### Calculated values of formation energy and mean nearest-neighbour distance for crystals of space group Im-3m

Using UPET, we computed the formation energy and mean nearest-neighbour distance of 7 crystals of space group Im-3m at the PET-OMat-S level. The results are listed in the table.

| crystal | formation energy (eV/atom) | mean nearest-neighbour distance (Å) |
|---|---|---|
| Zn4Cr3Cu | 0.22 | 2.64 |
| TiNi4Ge3 | −0.24 | 2.56 |
| Ti4Co7Ge6 | −0.50 | 2.47 |
| Au7Mo | 0.25 | 2.86 |
| FeAu7 | 0.11 | 2.83 |
| Hf4Co7Ge6 | −0.58 | 2.51 |
| Zr4Co7Ge6 | −0.60 | 2.52 |

With a formation energy of 0.25 eV/atom, Au7Mo stands at the upper end of the range, while Zr4Co7Ge6, at −0.60 eV/atom, marks the lower end. In general, the formation energy increases with the mean nearest-neighbour distance, so that a larger mean nearest-neighbour distance mostly goes along with a higher formation energy. For Zr4Co7Ge6 and Ti4Co7Ge6 the trend is reversed: Zr4Co7Ge6 has the larger mean nearest-neighbour distance of the two (2.52 Å against 2.47 Å), while its formation energy is lower (−0.60 eV/atom against −0.50 eV/atom).